We report the work function and surface energy of 10 films that contain silicon, calculated at the PBEsol level with VASP.

| crystal | crystal structure | film | work function (eV) | surface energy (J/m²) |
|---|---|---|---|---|
| ZrCo2Si2(100) | I4/mmm | 7.4 Å | 4.58 | 2.884 |
| MoSi2(0001) | P6_222 | 6.6 Å | 4.27 | 2.321 |
| ZrSi(100) | Pnma | 6.9 Å | 2.78 | 2.551 |
| LaCu2Si2(100) | I4/mmm | 8.2 Å | 3.92 | 1.645 |
| Si3Ge2C3(110) | Fmm2 | 11.9 Å | 4.82 | 1.732 |
| Pt2SiGe(001) | P2_1/c | 3.7 Å | 4.95 | 1.125 |
| SrSi2(11-20) | R-3m | 3.9 Å | 2.56 | 0.826 |
| RuSi(110) | CsCl type | 10.3 Å | 5.02 | 1.929 |
| Si3GeSnC3(010) | Cm | 10.3 Å | 4.96 | 1.911 |
| PtIrSi2(100) | Pmn2_1 | 5.3 Å | 4.93 | 2.134 |

The work function is largest for RuSi(110), at 5.02 eV, and smallest for SrSi2(11-20), at 2.56 eV. For the crystals listed, knowledge of the surface energy gives little indication of the work function. The 3 crystals that contain germanium have a mean work function of 4.91 eV, compared with 4.01 eV for the remainder.